This table holds calculated values for 10 crystals that contain barium. It gives their band gaps. revPBE in PySCF was used. The crystal structures were relaxed beforehand with a different method, PBEsol. The mean atomic mass comes from the formula, not from the calculations.

```
crystal,mean atomic mass (u),band gap (eV)
BaSrTi2O6 (Fm-3m),42,1.80
BaSrTi2O6 (P4/mmm),42,1.80
Ba2FeTeO6 (Fm-3m),55,0.00
BaO2 (Cmcm),56,2.70
BaS2 (Cmcm),67,1.19
Ba2HgTeO6 (Fm-3m),70,0.00
BaS (rock salt),85,2.29
BaSe2 (Cmcm),98,0.00
BaSe (rock salt),108,2.04
BaTe (rock salt),132,1.43
```

Consider BaO2 2.70 eV, BaS2 1.19 eV, BaSe2 0.00 eV. One element goes down a group from each crystal to the next. The band gap falls every time. The mean atomic mass varies without a clear pattern as the band gap changes. The results say nothing about whether each crystal can be made. Some of them exist only on paper.